I computed the bulk modulus, Debye temperature, Poisson's ratio and shear modulus for 14 crystals of space group Cmmm that contain platinum with PET-OMat-S, using UPET 0.3.1, and collect the results in the following table.

```
crystal      bulk modulus (GPa)  elastic Debye temperature (K)  Poisson's ratio  shear modulus (GPa)
Fe2Ni9Pt                    188                            439             0.29                   90
Al4NiPt2Ru                  182                            355             0.34                   64
CoNiPt2                     182                            341             0.28                   94
Fe2NiPt                     180                            403             0.27                   96
Al4Ni3Pt                    164                            392             0.34                   59
LaPdPt4                     163                            264             0.32                   67
NiCu9Pt2                    161                            321             0.34                   56
MnFe6Pt                     158                            375             0.31                   67
Co2PdPt                     154                            363             0.26                   88
LaPd2Pt3                    150                            255             0.33                   57
AlIn3Pt2                     91                            199             0.37                   27
Co2PtRh                      83                            385             0.06                  103
MnFeNiPt                     69                            405             0.00                  104
Rb2Pt3Se2S2                  20                            100             0.38                    5
```

The Poisson's ratio and the shear modulus tend to move in opposite directions: where the Poisson's ratio is higher, the shear modulus is mostly lower. The tendency does not hold for Al4NiPt2Ru and LaPd2Pt3: although the Poisson's ratio of Al4NiPt2Ru (0.34) is higher than that of LaPd2Pt3 (0.33), the shear modulus of Al4NiPt2Ru (64 GPa) is higher than that of LaPd2Pt3 (57 GPa). Comparing CoNiPt2 with Co2PdPt gives another exception: although CoNiPt2 has the higher Poisson's ratio, 0.28 against 0.26, its shear modulus (94 GPa) is higher than that of Co2PdPt (88 GPa). Among these crystals, the Poisson's ratio of Rb2Pt3Se2S2 is highest, at 0.38, while that of MnFeNiPt is lowest, at 0.00. Whether all of these crystals can be made is not something these calculations show, and some exist only on paper.